Calculated outward shift of the neighbours and maximum shift of a host atom of zinc vacancies

For 12 zinc vacancies, the outward shift of the neighbours and maximum shift of a host atom were calculated with MACE-MPA-0 using MACE, and the results are collected in the table below.

```
crystal    crystal structure                                                                              defect  mean outward shift of neighbours (Å)  max. shift of a host atom (Å)
TiZn               CsCl type                                                        Zn vacancy, cell of 31 atoms                                  -0.1                           0.11
ScTaZnRe               F-43m                                                        Zn vacancy, cell of 31 atoms                                  -0.1                           0.12
Zn4HgTe5                 R3m                                          Zn vacancy (site 4 of 4), cell of 29 atoms                                  -0.1                           0.16
ZnCd3S4                P-43m                                                        Zn vacancy, cell of 31 atoms                                  -0.1                           0.10
MgZn2S3                 P3m1  Zn vacancy (site 2 of 2), +1% biaxial strain in the (0001) plane, cell of 23 atoms                                   0.0                           0.15
MgZn4SeS4                R3m                                          Zn vacancy (site 4 of 4), cell of 29 atoms                                   0.0                           0.07
ZnO                     Imm2               Zn vacancy, −4.5% biaxial strain in the (110) plane, cell of 31 atoms                                   0.1                           0.15
ZnGeO3                   R-3                                                        Zn vacancy, cell of 39 atoms                                   0.1                           0.23
Mg2ZnCdO4                 Cm                                          Zn vacancy (site 1 of 2), cell of 31 atoms                                   0.1                           0.17
Mg3ZnO4                Pm-3m                                                        Zn vacancy, cell of 31 atoms                                   0.1                           0.13
MgZn4O5                  I-4                                                        Zn vacancy, cell of 29 atoms                                   0.2                           0.21
CaMgZnO3                P3m1                                                        Zn vacancy, cell of 23 atoms                                   0.3                           0.31
```

- The maximum shift of a host atom and the outward shift of the neighbours tend to increase together: crystals with a larger maximum shift of a host atom mostly show a larger outward shift of the neighbours.
- The Zn vacancy in ScTaZnRe departs from this tendency: its maximum shift of a host atom is larger than that of the Zn vacancy in MgZn4SeS4 (0.12 Å against 0.07 Å), yet its outward shift of the neighbours is smaller (-0.1 Å against 0.0 Å).
- Averaged over the 6 crystals that contain oxygen, the maximum shift of a host atom is 0.20 Å. For the others, the mean is 0.12 Å.
- Of the crystals in the table, the Zn vacancy in CaMgZnO3 has the largest maximum shift of a host atom (0.31 Å) and the Zn vacancy in MgZn4SeS4 the smallest (0.07 Å).